**Calculated values of maximum atomic spin moments for crystals that contain nickel**

The following table collects the calculated maximum atomic spin moments of 6 crystals that contain nickel. The calculations were carried out in the unnamed plane-wave code at the LDA level. The structures used here are those obtained earlier by relaxation with PBE. The mean atomic mass is determined by the formula alone and requires no calculation.

```
crystal             mean atomic mass (u)  max. spin moment of an atom (μB)
Ni2PdPt (Pmmm)                       105                              0.76
NiPd (R-3m)                           83                              0.80
FeNi3 (Cu3Au type)                    58                              2.83
NiSb2O4 (P4_2/mbc)                    52                              1.51
NiPd (CsCl type)                      83                              0.73
Ni2Pt (I4/mmm)                       104                              0.70
```

Of all crystals listed, FeNi3 has the largest maximum atomic spin moment (2.83 μB) and Ni2Pt the smallest (0.70 μB). Crystals with a larger maximum atomic spin moment tend to have a lower mean atomic mass. The tendency does not hold for Ni2PdPt and NiPd (CsCl type). With a maximum atomic spin moment of 0.76 μB, Ni2PdPt exceeds NiPd (CsCl type) (0.73 μB), but the mean atomic mass of Ni2PdPt, 105 u, is higher than that of NiPd (CsCl type), 83 u. The 3 crystals that contain palladium have a mean maximum atomic spin moment of 0.76 μB. For the remaining crystals the mean is 1.68 μB.